This table collects calculated elastic constant C44 and elastic constant C11 for 8 crystals of two elements, obtained with PET-MAD-S 1.6 in UPET. The mean atomic mass is taken from the formula, so it is not an output of the calculations.

```
crystal,structure,C44 (GPa),mean atomic mass (u),C11 (GPa)
GeO2,P3_121,34.8,34.88,58.2
Ti7Nb,Im-3m,32.7,53.50,70.5
GeSe,R3m,34.9,75.80,83.3
InAu3,Fm-3m,29.2,176.43,91.3
MgAl7,R-3m,36.9,26.65,127.4
AlRe3,Fm-3m,110.6,146.40,316.5
MoH2,fluorite,125.0,32.66,356.5
Ta2C,P-31m,170.2,124.64,422.6
```

Ta2C has the highest elastic constant C44 in the table, 170.2 GPa, and InAu3 has the lowest, 29.2 GPa. The elastic constant C11 and the elastic constant C44 tend to rise together: a higher elastic constant C11 usually goes with a higher elastic constant C44. InAu3 goes against this tendency: its elastic constant C11 is higher than that of GeO2 (91.3 GPa against 58.2 GPa), yet its elastic constant C44 is lower (29.2 GPa against 34.8 GPa).